Computed ionisation energy and band gap of single layers

The table below lists the ionisation energy and band gap of 12 single layers, all calculated with LDA in ABINIT. The geometries were taken from an earlier relaxation with PBE.

```
crystal  ionisation energy (eV)  band gap (eV)
CrS2                       6.11           0.96
InTe                       5.65           1.20
InSe                       6.17           1.24
InS                        6.54           1.49
SnI2                       6.25           1.92
InI                        5.17           2.04
InBr                       5.33           2.29
CdI2                       6.60           2.32
PbI2                       6.68           2.35
CdGeCl6                    7.92           2.39
CdSnCl6                    8.14           2.80
CdSiCl6                    7.76           3.59
```

Crystals with a larger band gap mostly have a higher ionisation energy as well, although the trend is not strict. InI and CrS2 break the pattern: InI has the larger band gap of the two (2.04 eV versus 0.96 eV), and still its ionisation energy (5.17 eV) is lower than that of CrS2 (6.11 eV). InBr and CdI2 have nearly the same band gap, 2.29 eV and 2.32 eV, yet their ionisation energy differs clearly, at 5.33 eV and 6.60 eV.